For 10 germanium vacancies, the defect formation energy, maximum shift of a host atom and outward shift of the neighbours were calculated with SevenNet-0. The calculations were run in SevenNet, and the results are collected in the table.

| crystal | crystal structure | defect | defect formation energy (eV) | max. shift of a host atom (Å) | mean outward shift of neighbours (Å) |
|---|---|---|---|---|---|
| SiGe3 | P3m1 | Ge vacancy (site 5 of 9), cell of 35 atoms | 1.4 | 2.130 | −0.603 |
| SiGe5Sn2 | P3m1 | Ge vacancy (site 5 of 5), −2.4% biaxial strain in the (0001) plane, cell of 31 atoms | 0.6 | 2.112 | −0.545 |
| GeP | – | Ge vacancy (site 2 of 3), sheet, cell of 35 atoms | 2.5 | 0.554 | −0.153 |
| GeSn | R-3m | Ge vacancy, cell of 27 atoms | 0.8 | 0.440 | −0.425 |
| Ge9Sn | R3m | Ge vacancy (site 7 of 9), cell of 29 atoms | 1.1 | 0.413 | −0.304 |
| Si3Ge4 | R3m | Ge vacancy (site 6 of 8), cell of 41 atoms | 1.4 | 0.323 | −0.307 |
| Si7Ge | Pm | Ge vacancy, cell of 31 atoms | 2.3 | 0.287 | −0.227 |
| MgGeO3 | R32 | Ge vacancy, cell of 39 atoms | 9.8 | 0.263 | 0.207 |
| GeO2 | Pbcn | Ge vacancy, cell of 23 atoms | 6.2 | 0.136 | 0.069 |
| Ti2Pt2SiGe | R3m | Ge vacancy, cell of 23 atoms | 2.1 | 0.057 | −0.013 |

For the Ge vacancy in SiGe3, a maximum shift of a host atom of 2.130 Å is calculated, which is the largest in the table. The smallest maximum shift of a host atom is that of the Ge vacancy in Ti2Pt2SiGe, 0.057 Å. A tendency can be seen for the outward shift of the neighbours to be smaller in crystals whose maximum shift of a host atom is larger. An exception is found for the Ge vacancy in GeP and the Ge vacancy in Si3Ge4: the maximum shift of a host atom of the Ge vacancy in GeP is larger (0.554 Å against 0.323 Å), yet its outward shift of the neighbours is larger (−0.153 Å against −0.307 Å).